## Results for crystals of space group I-4: band gap and volume per atom

For 10 crystals of space group I-4, band gap and volume per atom were calculated with PBEsol in VASP and are given in the table.

```
crystal     band gap (eV)  volume per atom (Å³)
MgCdSn2Sb4            0.0                34.347
ZnAg2GeTe4            0.0                29.612
Be2GeSnSb4            0.0                26.349
CuAg2PSe4             0.2                22.656
CuAgHgGeS4            0.0                20.898
ZnBeGaCuS4            2.0                17.367
Zn4SiSnO8             1.7                12.369
ZnSi2GeN4             0.0                11.197
ZrHfTi2O8             3.2                10.529
ScGaB2N4              2.3                 8.546
```

A tendency showed between band gap and volume per atom: as one rose, the other mostly fell. Against this tendency, CuAg2PSe4 had a larger band gap than ZnSi2GeN4 (0.2 eV and 0.0 eV) but a larger volume per atom (22.656 Å³ and 11.197 Å³). In volume per atom, the table spanned 8.546 Å³ (ScGaB2N4) to 34.347 Å³ (MgCdSn2Sb4).